We report the maximum atomic spin moment and maximum gap near the Fermi level of 11 point defects in crystals that contain indium, calculated at the PBE level with Quantum ESPRESSO.

```
crystal	crystal structure	defect	max. spin moment of an atom (μB)	max. gap near the Fermi level (eV)
Al3InO6	R3	Al vacancy (site 1 of 3), cell of 39 atoms	0.31	3.446
AlInO3	P6_3/mmc	In vacancy, cell of 29 atoms	0.28	2.144
KInS2	R-3m	F interstitial, cell of 29 atoms	0.07	1.889
AlGa2InO6	Cm	Ga vacancy (site 2 of 2), cell of 29 atoms	0.66	1.683
Al2GaInO6	R3	16.7% N	0.58	1.327
Al3Ga2InN6	Cm	Al vacancy (site 3 of 3), cell of 35 atoms	0.48	1.306
Al2Ga3InN6	Cm	Al vacancy (site 1 of 2), cell of 35 atoms	0.47	0.953
In2TeSe	–	11.1% P, sheet	0.24	0.756
Ga5InN6	Cm	C-doped, cell of 36 atoms	0.30	0.495
InBi2SbTe6	–	Sb-on-Te antisite (next to 1 Bi and 2 In), sheet, cell of 20 atoms	0.17	0.469
Ga5InAsP5	P3m1	5% Ti	0.64	0.289
```

Within this set, the maximum gap near the Fermi level shows no evident dependence on the maximum atomic spin moment. Of the crystals considered, the Al vacancy in Al3InO6 has the largest maximum gap near the Fermi level, at 3.446 eV, whereas Ga5InAsP5 with 5% Ti has the smallest, at 0.289 eV. A mean maximum gap near the Fermi level of 2.150 eV is obtained for the 4 crystals that contain oxygen, as opposed to 0.880 eV for the rest of the set.